## Crystals that contain chromium compared by density of states near the Fermi level, volume per atom and formation energy

The table lists density of states near the Fermi level, volume per atom and formation energy for 20 crystals that contain chromium, calculated at the r2SCAN level with VASP 6.6.1.

```
crystal,DOS within 0.2 eV of the Fermi level (states/eV per atom),volume per atom (Å³),formation energy (eV/atom)
MnCr3GaSn (P4mm),0.79,13.0,0.3458
Cr2AlGe (P6_3/mmc),1.08,13.0,0.3448
Cr6InSi (Pm-3),0.61,12.5,0.2455
Ta3Cr5 (P4/mmm),0.60,13.8,0.1749
Cr2AlSi (P6_3/mmc),0.87,12.3,0.1736
Cr2Al2C3 (C2/m),0.49,10.4,0.1516
Cr3Ga2Mo3 (R32),0.61,13.5,0.0258
Cr5AlSi4 (P4/mmm),0.53,12.4,-0.0227
Cr3MoSi4 (R3),0.88,12.5,-0.1282
Cr3NiSb4 (P-3m1),0.33,20.3,-0.1477
Cr3AlN (Pm-3m),0.95,11.0,-0.1562
CrAl2FeCo4 (R-3m),0.49,11.3,-0.3149
TaCrCN (P3m1),0.49,9.8,-0.3596
TiCrC2 (R-3m),0.47,9.2,-0.3996
LaCr2B6 (Immm),0.43,9.6,-0.4883
CrN (P6_3/mmc),0.67,8.0,-0.4977
ThCr2B6 (Immm),0.32,9.5,-0.5448
Nb2Cr2CN (P4mm),0.41,11.3,-0.5700
HfNb2CrC4 (R3m),0.26,11.0,-0.6151
TaCrN2 (Imm2),0.53,9.5,-0.8803
```

Cr3NiSb4 has the largest volume per atom (20.3 Å³), CrN the smallest (8.0 Å³). Where the volume per atom is larger, the formation energy is usually higher too. An exception is Cr3NiSb4: its volume per atom is larger than that of Cr6InSi (20.3 Å³ against 12.5 Å³), yet its formation energy is lower (-0.1477 eV/atom against 0.2455 eV/atom).